## Calculated density of states near the Fermi level and volume per atom of crystals of three elements

Calculations with mBEEF in VASP gave the density of states near the Fermi level and volume per atom of 11 crystals of three elements. The table below shows the results. The mean atomic mass is not a calculated result. It follows from the chemical formula.

```
crystal,structure,DOS within 0.2 eV of the Fermi level (states/eV per atom),mean atomic mass (u),volume per atom (Å³)
ZrTaN,P4/nmm,0.446,95.39,14.163
BaNbO3,cubic perovskite,0.257,55.65,13.763
TaMoN,P4/nmm,0.444,96.97,12.409
Nb6AlIn,Pm-3,1.267,87.40,17.649
AlRu3W2,P4/mmm,0.761,116.31,13.947
Ti3WC4,I4/mmm,0.279,46.94,9.992
YGa5Co,P4/mmm,0.267,70.92,16.821
Ti3MoC4,I4/mmm,0.288,35.95,10.012
Al3NiCu2,P4/mmm,0.212,44.46,12.368
Al3NiRu2,P4/mmm,0.486,56.96,12.658
Al2Ru3Mo3,R32,0.707,80.63,14.258
```

Crystals with a higher mean atomic mass mostly have a higher density of states near the Fermi level as well. The tendency does not hold for BaNbO3 and Ti3MoC4. The mean atomic mass of BaNbO3 is higher: 55.65 u against 35.95 u. But its density of states near the Fermi level is lower: 0.257 states/eV per atom against 0.288 states/eV per atom. Averaged over the 5 crystals that contain aluminium, the density of states near the Fermi level is 0.687 states/eV per atom. Averaged over the others, it is 0.330 states/eV per atom. Nb6AlIn has the highest density of states near the Fermi level in the table (1.267 states/eV per atom). The lowest belongs to Al3NiCu2 (0.212 states/eV per atom).